The table holds 14 crystals of three elements. It lists their minimum direct gap, volume per atom and density. VASP 6.6.1 was used to compute these with PBEsol. Mean atomic mass is taken from the formula. It is not part of the computed results.

```
crystal	structure	minimum direct gap (eV)	volume per atom (Å³)	mean atomic mass (u)	density (g/cm³)
MgGeO3	Cm	0.339	10.820	29.0	4.448
K2CO3	P6_3/mcm	4.271	14.828	23.0	2.580
LiCdP	half-Heusler	0.651	18.402	50.1	4.522
PtSnS	P2_13	0.969	19.017	115.3	10.066
Zr3TiS8	I-42m	0.706	19.866	48.2	4.026
TiSiO4	Imm2	3.964	21.066	23.3	1.839
NaLiSe2	P3m1	0.321	21.977	47.0	3.549
Ga5As4P	R3m	0.621	22.137	67.9	5.095
Zn3Te2S	P3m1	0.366	24.960	80.6	5.360
Al5GaSb6	Pmm2	1.025	29.219	77.9	4.429
Cd4TeSe3	Cm	0.313	29.677	101.8	5.694
Pb3TeSe2	I4/mmm	0.192	30.167	151.2	8.322
CsK3Se6	Cm	0.939	31.006	72.4	3.878
CdPbSe2	P-4m2	1.057	33.310	119.4	5.952
```

The volume per atom mostly grows with the mean atomic mass. A few crystals may break this pattern. An exception: PtSnS has a mean atomic mass of 115.3 u, above the 67.9 u of Ga5As4P. Its volume per atom, 19.017 Å³, is smaller than the 22.137 Å³ of Ga5As4P.